The maximum shift of a host atom, outward shift of the neighbours and defect formation energy given here for 12 point defects in crystals that contain hafnium are results of PET-OMAD-S calculations run in UPET 0.3.1.

| crystal | crystal structure | defect | max. shift of a host atom (Å) | mean outward shift of neighbours (Å) | defect formation energy (eV) |
|---|---|---|---|---|---|
| Zr2Hf3N5 | Immm | N vacancy (site 2 of 3), cell of 29 atoms | 0.030 | 0.021 | 3.3 |
| HfTaAlC | P-3m1 | C vacancy (next to 6 Ta), cell of 31 atoms | 0.030 | 0.006 | 2.7 |
| HfTi2N3 | I4/mmm | Ti-on-Hf antisite, cell of 30 atoms | 0.040 | -0.032 | -0.1 |
| Zr2HfN3 | P-3m1 | N vacancy (next to 6 Zr), cell of 23 atoms | 0.051 | 0.051 | 3.1 |
| ZrHfTi4N6 | C2/m | Ti vacancy (site 1 of 2), cell of 23 atoms | 0.089 | 0.080 | 3.7 |
| HfMo2 | cubic Laves | Mo vacancy, cell of 23 atoms | 0.100 | -0.099 | 2.5 |
| Hf3CN2 | P-3m1 | Hf vacancy (next to 3 C and 3 N), +0.8% biaxial strain in the (0001) plane, cell of 23 atoms | 0.112 | 0.091 | 4.9 |
| CaMgHf2P4 | P4/mmm | Mg-on-Hf antisite, cell of 64 atoms | 0.123 | 0.080 | 2.2 |
| HfTiCN | P4/mmm | N vacancy, cell of 31 atoms | 0.127 | 0.098 | 3.4 |
| Hf6C5 | C2/m | Hf vacancy (site 2 of 2), cell of 32 atoms | 0.127 | 0.113 | 4.9 |
| ZrHfAl4C5 | R3m | C vacancy (site 4 of 5), cell of 32 atoms | 0.413 | 0.076 | 0.3 |
| HfTaSi2 | R-3m | Hf vacancy, cell of 27 atoms | 0.541 | -0.407 | 2.1 |

- In general, the defect formation energy is higher where the outward shift of the neighbours is larger.
- The tendency does not hold for the Mg-on-Hf antisite in CaMgHf2P4 and the N vacancy in Zr2Hf3N5. Although the Mg-on-Hf antisite in CaMgHf2P4 has a larger outward shift of the neighbours, 0.080 Å against 0.021 Å, its defect formation energy of 2.2 eV is lower than the 3.3 eV of the N vacancy in Zr2Hf3N5.
- The values of outward shift of the neighbours span from 0.113 Å for the Hf vacancy in Hf6C5 down to -0.407 Å for the Hf vacancy in HfTaSi2.

Defect energies are computed for neutral defects. The atoms involved are exchanged with the pure elements.